Below are maximum atomic spin moment and density of states near the Fermi level of 14 films with (001) faces. All values were calculated in VASP with PBE.

```
crystal,crystal structure,film,max. spin moment of an atom (μB),DOS within 0.2 eV of the Fermi level (states/eV per atom)
MnO(001),rock salt,6.7 Å,4.40,0.3
Cs2Mo(001),Pnma,18.9 Å,3.94,0.9
VCr2Te4(001),C2/m,18.4 Å,3.49,0.5
Fe3Cu2(001),–,"9 Å, Cu at the surface",2.48,0.9
Mn3CoB4(001),–,"8 Å, Co at the surface",1.96,0.6
CoCu2(001),I4/mmm,16.8 Å,1.67,0.9
Mn3CrB4(001),–,"8 Å, Cr at the surface",1.95,0.7
ZrTiCu2(001),–,"12 Å, Zr at the surface",0.28,0.7
Mn3SbP2(001),–,"9 Å, Sb at the surface",2.71,0.7
FeRh2(001),–,"12 Å, Fe at the surface",3.00,1.6
MnP(001),Pnma,11.7 Å,2.28,0.6
MnSi(001),P2_13,6.8 Å,2.81,0.6
Ti3Al2Cu(001),P2/m,13.6 Å,0.67,0.9
Fe(001),Fd-3m,4.4 Å,2.90,1.2
```

The maximum atomic spin moment ranges from 0.28 μB for ZrTiCu2(001) to 4.40 μB for MnO(001). Across the table, density of states near the Fermi level and maximum atomic spin moment vary without a clear relation. Mean maximum atomic spin moment: 1.27 μB for the 4 crystals that contain copper, 2.94 μB for the rest.